Calculated values of the volume per atom and minimum direct gap are presented for 6 crystals that contain rhodium. The calculations were carried out with VASP at the PBE level. The mean atomic mass listed in the table is obtained from the composition alone and not from the calculations.

| crystal | structure | volume per atom (Å³) | minimum direct gap (eV) | mean atomic mass (u) |
|---|---|---|---|---|
| Li2CoRhO4 | C2/m | 8.947 | 1.1 | 30.0 |
| NaRhO2 | R-3m | 11.154 | 1.3 | 39.5 |
| ZnCdRh4O8 | F-43m | 12.020 | 0.7 | 51.2 |
| RhF3 | R-3c | 12.410 | 0.9 | 40.0 |
| KRhO2 | R-3m | 12.995 | 1.6 | 43.5 |
| RhAgO2 | R-3m | 13.127 | 0.7 | 60.7 |

In broad terms, the volume per atom tends to be larger where the mean atomic mass is higher. ZnCdRh4O8 and RhF3 run counter to this tendency. The mean atomic mass of ZnCdRh4O8 (51.2 u) exceeds that of RhF3 (40.0 u), whereas the volume per atom of ZnCdRh4O8 (12.020 Å³) is smaller than that of RhF3 (12.410 Å³). Values of the volume per atom range from 8.947 Å³ for Li2CoRhO4 to 13.127 Å³ for RhAgO2.